Density, elastic constant C12 and Debye temperature computed for a set of crystals that contain gallium

The table lists density, elastic constant C12 and Debye temperature for 8 crystals that contain gallium, calculated with PET-OMAD-S in UPET.

```
crystal	density (g/cm³)	C12 (GPa)	elastic Debye temperature (K)
SrGa2Ag3 (P6/mmm)	7.59	44	231.83
GaCu3N (Pm-3m)	7.58	100	277.41
Ta6GaPt (Pm-3)	16.65	111	292.92
Al2GaAs2P (P3m1)	3.83	46	373.14
Ga3P2N (P3m1)	4.63	61	418.44
Al3Ga2AsP4 (R3m)	3.35	50	427.16
AlGaBP3 (P3m1)	3.22	56	525.55
ScAlGa2N4 (P3m1)	4.69	123	596.29
```

- In most pairs of crystals, the one with the higher Debye temperature has the lower density.
- The tendency does not hold for ScAlGa2N4 and Al2GaAs2P. Although the Debye temperature of ScAlGa2N4 is higher (596.29 K compared with 373.14 K), its density of 4.69 g/cm³ is higher than the 3.83 g/cm³ of Al2GaAs2P.
- In Debye temperature, the table spans from SrGa2Ag3, at 231.83 K, up to ScAlGa2N4, at 596.29 K.